# Results: distance to the site's neighbours, density of states near the Fermi level and change in volume per atom of point defects in crystals that contain tin

For 9 point defects in crystals that contain tin, the distance to the site's neighbours, density of states near the Fermi level and change in volume per atom were computed with PBE using GPAW, and the results are collected in the following table.

```
crystal   crystal structure                      defect  mean distance to neighbours (Å)  DOS within 0.4 eV of the Fermi level (states/eV per atom)  change in volume (%)
MnSn2                I4/mcm                      25% Mo                             2.84                                                      0.673                  2.65
Cu5AuSn6              P-3m1                    16.7% In                             2.79                                                      0.357                 −0.87
LaCu2Sn2             P4/nmm                      25% Sb                             2.63                                                      0.312                 −0.08
LiAuSn             P6_3/mmc                    16.7% Cd                             3.11                                                      0.283                  2.29
Cu3Sn              P6_3/mmc  In-doped, cell of 24 atoms                             2.78                                                      0.281                 −0.09
SiSn                   R-3m                    12.5% Al                             2.58                                                      0.216                 −3.42
Ge3Sn                P6_3mc                      25% Al                             2.54                                                      0.174                 −2.40
SiGe2Sn                  Pm                    8.33% As                             2.60                                                      0.145                  0.72
Si3Ge2Sn               P3m1  Al-doped, cell of 24 atoms                             2.52                                                      0.106                  0.62
```

A broad positive relation between density of states near the Fermi level and distance to the site's neighbours is observed: a higher density of states near the Fermi level mostly goes with a larger distance to the site's neighbours. A counterexample is Cu5AuSn6 with 16.7% In, whose density of states near the Fermi level (0.357 states/eV per atom) is higher than that of LiAuSn with 16.7% Cd (0.283 states/eV per atom) but whose distance to the site's neighbours (2.79 Å) is smaller than the value for LiAuSn with 16.7% Cd (3.11 Å).